## Films that contain zirconium and their work function and density of states near the Fermi level

This table holds calculated values for 8 films that contain zirconium. It gives their work function and density of states near the Fermi level. RPBE in VASP was used. Relaxation of the structures was done earlier, with PBE.

```
crystal,crystal structure,film,work function (eV),DOS within 0.2 eV of the Fermi level (states/eV per atom)
ZrNbSiB(11-20),R3m,5.1 Å,3.8,0.67
ZrC(001),rock salt,9.4 Å,3.7,0.15
ZrTiSi4(110),F222,4.3 Å,3.5,0.45
ZrTiCS(11-20),R3m,6.7 Å,3.3,0.58
Zr4CoAu(100),I422,13.3 Å,3.0,1.30
ZrHfCN(11-20),R3m,9.8 Å,3.0,0.39
Zr2CN(110),P4/mmm,11.6 Å,2.7,0.24
ZrTi2N3(110),I4/mmm,8.8 Å,2.3,0.52
```

- In this table, the work function does not follow the density of states near the Fermi level in any clear way.
- Mean work function of the 3 crystals that contain nitrogen: 2.7 eV. Mean work function of the others: 3.5 eV.
- The largest value of the work function is 3.8 eV, for ZrNbSiB(11-20). The smallest is 2.3 eV, for ZrTi2N3(110).